# Crystals of three elements compared by bulk modulus and effective hole mass

The table below lists the bulk modulus and effective hole mass of 17 crystals of three elements, calculated with r2SCAN+D3(BJ) in the unnamed code.

| crystal | structure | bulk modulus (GPa) | hole mass (mₑ) |
|---|---|---|---|
| Th2SeS5 | Pm | 32.9 | 1.2 |
| CdHg3O4 | Pm | 65.3 | 1.1 |
| CdAsSe3 | R-3 | 27.9 | 0.9 |
| Na7LiSe4 | P-43m | 28.9 | 0.9 |
| BiTeS2 | C2 | 19.9 | 0.6 |
| Sc3In2N5 | I4/mmm | 206.8 | 0.5 |
| WMoO4 | Cm | 111.5 | 0.5 |
| HfGeO4 | Cmmm | 241.9 | 1.7 |
| Th2Se3S3 | Pm | 32.1 | 1.1 |
| La2ReO5 | P4/n | 134.7 | 2.1 |
| Ga2SeS | Cm | 33.0 | 0.4 |
| CdSnP2 | I-42d | 67.7 | 0.2 |
| YTlO3 | R32 | 143.0 | 1.9 |
| Sn4TeS7 | Fmm2 | 27.0 | 1.0 |
| ThCaBr6 | Pmma | 24.6 | 1.0 |
| W2TeS3 | Pmn2_1 | 54.5 | 0.8 |
| Ca6GaN5 | P6_3/mcm | 81.5 | 2.4 |

No clear link between the bulk modulus and the effective hole mass shows up in these results. Of all the crystals listed, HfGeO4 comes out with the highest bulk modulus (241.9 GPa), while BiTeS2 has the lowest (19.9 GPa).